**Crystals of three elements: band gap, density and elastic constant C12**

Each row gives band gap, density and elastic constant C12 for one of 14 crystals of three elements. The values come from r2SCAN calculations in VASP.

\begin{tabular}{lrrr}
\hline
crystal & band gap (eV) & density (g/cm³) & C12 (GPa) \\
\hline
AlFe2W (Heusler) & 0.0 & 10.862 & 258 \\
RuSbO3 (R3c) & 0.0 & 7.509 & 171 \\
TiTaSi2 (P4/mmm) & 0.0 & 7.083 & 160 \\
FeCo2Pb (Heusler) & 0.0 & 11.262 & 132 \\
Sc3InN4 (Pm-3m) & 0.8 & 5.377 & 123 \\
HfTi3N4 (Pm-3m) & 0.0 & 7.750 & 122 \\
TlCuO2 (P-4m2) & 0.0 & 8.698 & 121 \\
HfNiSi (half-Heusler) & 0.8 & 9.304 & 102 \\
MgCdO2 (P3m1) & 1.3 & 4.980 & 84 \\
Al4AsP3 (I-42m) & 1.7 & 2.720 & 64 \\
AlInAs2 (I-42d) & 1.3 & 4.761 & 50 \\
BaMg2Bi2 (P-3m1) & 1.1 & 5.869 & 20 \\
TiSF2 (P4/mmm) & 0.3 & 2.789 & 16 \\
K4CdAs2 (R-3m) & 1.0 & 2.584 & 10 \\
\hline
\end{tabular}

AlFe2W has the highest elastic constant C12 in the table, at 258 GPa. K4CdAs2 has the lowest, at 10 GPa. In most cases, the crystal with the higher elastic constant C12 also has the higher density.

Compare TiTaSi2 with HfNiSi. The elastic constant C12 is 160 GPa for TiTaSi2 and 102 GPa for HfNiSi. The density is 7.083 g/cm³ for TiTaSi2 and 9.304 g/cm³ for HfNiSi, so TiTaSi2 has the lower density despite its higher elastic constant C12. The 3 crystals that contain arsenic have a mean elastic constant C12 of 41 GPa. The others have a mean of 119 GPa.